We calculated the minimum direct gaps of 15 crystals that contain oxygen with PW91, using FLEUR MaX-R8.1, and collect the results here. Before these calculations, all structures had been relaxed with PBEsol. The mean atomic mass is not a result of the calculations. It follows directly from the formula.

```
crystal                    mean atomic mass (u)  minimum direct gap (eV)
ScInCu2O4 (C2/m)                           43.9                     1.30
HfTiO4 (P4/mmm)                            48.4                     1.42
HgAs2O6 (P-31m)                            49.6                     1.48
ZrTiPb2O6 (P4/mmm)                         64.9                     1.68
BaPbO2 (Pma2)                              94.1                     1.83
SrTiO3 (P4/mbm)                            36.7                     1.97
Ba2TiSnO6 (P4/mmm)                         53.7                     2.11
CaTiO3 (cubic perovskite)                  27.2                     2.37
Sr2HfTiO6 (I4/m)                           49.8                     2.82
CdTiO3 (R-3)                               41.7                     3.16
Ba2ZrHfO6 (P4/mmm)                         64.0                     3.51
ZrGeO4 (I4_1/a)                            38.0                     4.09
LaLuY2O6 (P3m1)                            58.8                     4.12
ZrO2 (P4_2/nmc)                            41.1                     4.16
ZrHf3O8 (C222)                             62.9                     4.35
```

In this table there is no clear relation between the minimum direct gap and the mean atomic mass. Of all the crystals listed, ZrHf3O8 has the largest minimum direct gap (4.35 eV) and ScInCu2O4 the smallest (1.30 eV).